Calculated volume per atom, Young's modulus, elastic constant C44 and elastic constant C12 of crystals of space group R3m that contain selenium

The 9 crystals of space group R3m that contain selenium in the table below were treated with PBE in VASP 6.6.1, and their calculated volume per atom, Young's modulus, elastic constant C44 and elastic constant C12 are listed.

| crystal | volume per atom (Å³) | Young's modulus (GPa) | C44 (GPa) | C12 (GPa) |
|---|---|---|---|---|
| AlCuSeS | 20.9 | 58 | 15.58 | 55.9 |
| ZnBe3Se3S | 18.1 | 114 | 41.16 | 42.9 |
| ZnCdSeS | 24.8 | 57 | 18.60 | 39.8 |
| ZnCd3Se3S | 27.2 | 48 | 15.37 | 38.6 |
| ZnHgSeS | 25.2 | 54 | 18.20 | 38.3 |
| MgAlGaSe4 | 24.7 | 41 | 10.46 | 34.1 |
| Zn2TeSe | 26.5 | 62 | 21.23 | 32.1 |
| CaMgTeSe | 26.5 | 68 | 28.85 | 29.8 |
| Mg2Cd2Te3Se | 33.6 | 35 | 11.32 | 27.6 |

The elastic constant C12 broadly decreases as the volume per atom increases across the table. ZnCd3Se3S and MgAlGaSe4 depart from this pattern: with 27.2 Å³ against 24.7 Å³, ZnCd3Se3S has the larger volume per atom, yet its elastic constant C12 of 38.6 GPa is higher than the 34.1 GPa found for MgAlGaSe4. The mean volume per atom is 28.9 Å³ for the 3 crystals that contain tellurium and 23.5 Å³ for those that do not.